Minimum direct gap, electron affinity and ionisation energy across films that contain phosphorus

Here 12 films that contain phosphorus appear with their minimum direct gap, electron affinity and ionisation energy, each computed with HSE06@PBE using GPAW 26.7.0. The calculations start from structures already relaxed with r2SCAN.

| crystal | crystal structure | film | minimum direct gap (eV) | electron affinity (eV) | ionisation energy (eV) |
|---|---|---|---|---|---|
| ZnSiP2(110) | I-42d | 5.7 Å | 0.906 | 5.044 | 5.95 |
| Cs4CdAsP(11-20) | R3m | 12.4 Å | 1.030 | 1.636 | 2.60 |
| Ba3P4(010) | Fdd2 | 9.2 Å | 1.219 | 1.868 | 3.09 |
| AlB3P2N2(010) | Cm | 4.6 Å | 1.407 | 4.545 | 5.85 |
| AlGa3P2N2(010) | Cm | 5.3 Å | 1.915 | 4.138 | 6.05 |
| Mg3P2(111) | Pn-3m | 10.4 Å | 2.075 | 2.569 | 4.62 |
| InP(11-20) | wurtzite | 8.3 Å | 2.124 | 3.654 | 5.77 |
| AlGa3As2P2(010) | Cm | 7.9 Å | 2.269 | 3.826 | 5.66 |
| Al3Ga2P5(010) | Cm | 7.7 Å | 2.341 | 3.961 | 6.09 |
| Ga2InP3(110) | Cmc2_1 | 11.6 Å | 2.380 | 3.554 | 5.80 |
| Al2AsP(110) | Pmn2_1 | 13.6 Å | 2.471 | 3.573 | 5.90 |
| AlInAsP(100) | Pmn2_1 | 4.1 Å | 2.574 | 3.436 | 6.01 |

In most pairs of crystals, the one with the larger electron affinity also has the higher ionisation energy. AlGa3As2P2(010) and AlInAsP(100) go against this tendency: AlGa3As2P2(010) has the larger electron affinity (3.826 eV against 3.436 eV), yet its ionisation energy is lower (5.66 eV against 6.01 eV). The electron affinity peaks at 5.044 eV for ZnSiP2(110) and bottoms out at 1.636 eV for Cs4CdAsP(11-20).